A table of mean nearest-neighbour distance and effective hole mass for crystals that contain calcium

Here we have calculated the mean nearest-neighbour distance and effective hole mass for 10 crystals that contain calcium, using rSCAN as the method and VASP 6.6.1 as the program, and collected the results in a table.

<table>
<tr><th>crystal</th><th>mean nearest-neighbour distance (Å)</th><th>hole mass (mₑ)</th></tr>
<tr><td>CaZnSeS (P3m1)</td><td>2.4940</td><td>0.55</td></tr>
<tr><td>CaZnSe2 (P3m1)</td><td>2.5466</td><td>0.70</td></tr>
<tr><td>CaPbP2 (I-42d)</td><td>2.6633</td><td>0.52</td></tr>
<tr><td>CaSe (rock salt)</td><td>2.9681</td><td>0.43</td></tr>
<tr><td>BaCa2PbBiSbS (I4mm)</td><td>2.9186</td><td>0.30</td></tr>
<tr><td>Ca2TaAlO6 (P4/mmm)</td><td>2.0337</td><td>1.22</td></tr>
<tr><td>Ba4CaO5 (I4/m)</td><td>2.5649</td><td>0.97</td></tr>
<tr><td>CaSnB2O6 (R-3)</td><td>1.5426</td><td>2.53</td></tr>
<tr><td>CaCl2 (fluorite)</td><td>2.8948</td><td>0.96</td></tr>
<tr><td>CaMgPb2P4 (I-4)</td><td>2.6156</td><td>0.33</td></tr>
</table>

Of all the crystals listed, CaSe has the largest mean nearest-neighbour distance (2.9681 Å) and CaSnB2O6 the smallest (1.5426 Å). The effective hole mass and the mean nearest-neighbour distance generally move in opposite directions here: where the effective hole mass is larger, the mean nearest-neighbour distance is usually smaller. We should not expect the rule to hold for every pair. For Ba4CaO5 and CaZnSeS, the effective hole mass values are 0.97 mₑ and 0.55 mₑ, so Ba4CaO5 has the larger one, but the mean nearest-neighbour distance values are 2.5649 Å and 2.4940 Å, and the mean nearest-neighbour distance of Ba4CaO5 is larger. We see the same kind of exception when we compare CaCl2 with CaMgPb2P4. The effective hole mass of CaCl2 is larger, 0.96 mₑ rather than 0.33 mₑ, but its mean nearest-neighbour distance is larger, with 2.8948 Å for CaCl2 and 2.6156 Å for CaMgPb2P4.